**Table: work function and density of states near the Fermi level of films that contain rhodium**

Values of work function and density of states near the Fermi level were calculated for 10 films that contain rhodium using PBE in VASP 6.6.1 and are tabulated here. The calculations use geometries relaxed earlier with PBEsol.

| crystal | crystal structure | film | work function (eV) | DOS within 0.2 eV of the Fermi level (states/eV per atom) |
|---|---|---|---|---|
| RhSn(001) | P2_13 | 10.3 Å | 4.379 | 0.5 |
| NiRhAs(100) | P4/nmm | 8.9 Å | 4.848 | 0.5 |
| Al3Rh(11-20) | P-6m2 | 8.7 Å | 4.145 | 0.6 |
| LaRhSi3(100) | I4mm | 4.2 Å | 4.074 | 0.6 |
| RhGe(100) | Pnma | 8.5 Å | 4.631 | 0.7 |
| Rh5Ru(100) | C2/m | 17.0 Å | 4.975 | 1.2 |
| Co3Rh(001) | – | 14 Å, Rh at the surface | 5.042 | 1.4 |
| CoNiRh2(001) | – | 8 Å, Ni at the surface | 4.821 | 1.5 |
| Rh3Ru2(0001) | – | 11 Å, Ru at the surface | 5.285 | 1.5 |
| RhIr3(100) | I4/mmm | 7.6 Å | 5.456 | 1.6 |

Across the table, RhIr3(100) is at the top end of the work function range with 5.456 eV, and LaRhSi3(100) is at the bottom end with 4.074 eV. The work function mostly increases along with the density of states near the Fermi level, with some exceptions. The tendency does not hold for Al3Rh(11-20) and NiRhAs(100). Although Al3Rh(11-20) has a higher density of states near the Fermi level (0.6 states/eV per atom against 0.5 states/eV per atom), its work function is smaller (4.145 eV against 4.848 eV).